# Gap between filled and empty levels and outward shift of the neighbours across point defects in crystals that contain tellurium

This table gives calculated gap between filled and empty levels and outward shift of the neighbours for 11 point defects in crystals that contain tellurium. The calculations used PBE and were run in GPAW 26.7.0.

```
crystal      crystal structure                                                                       defect  gap between filled and empty levels (eV)  mean outward shift of neighbours (Å)
SrCaTeS                    R3m                                          Sr-on-Ca antisite, cell of 28 atoms                                      1.57                                 0.070
Bi4Te3Se3                    –                            Te vacancy (3-fold site), sheet, cell of 19 atoms                                      0.48                                −0.091
BiSbTe2Se                    –                           Te vacancy (next to 3 Sb), sheet, cell of 34 atoms                                      0.42                                −0.056
HfTeS                        –                                    S-on-Te antisite, sheet, cell of 36 atoms                                      0.31                                −0.039
Ge2SnTe3                    Cm                                   Te vacancy (site 3 of 3), cell of 23 atoms                                      0.12                                −0.147
MoTeS                        –                                          Mo vacancy, sheet, cell of 35 atoms                                      0.10                                 0.033
In2TeC                     R3m  In-on-Te antisite, −1% biaxial strain in the (0001) plane, cell of 28 atoms                                      0.00                                −0.136
Bi2Te3                       –                     Bi-on-Te antisite (6-fold site), sheet, cell of 35 atoms                                      0.00                                −0.010
Ga2TeSe                      –                                   Ga-on-Se antisite, sheet, cell of 36 atoms                                      0.00                                 0.114
BiSbTe3                      –           Bi-on-Te antisite (next to 1 Bi and 2 Sb), sheet, cell of 20 atoms                                      0.00                                −0.064
BiSb3Te4Se2                  –           Sb-on-Se antisite (next to 1 Bi and 5 Sb), sheet, cell of 20 atoms                                      0.00                                 0.034
```

There is no obvious link between the outward shift of the neighbours and the gap between filled and empty levels here. The 3 crystals that contain sulfur have a mean gap between filled and empty levels of 0.66 eV, the rest one of 0.13 eV.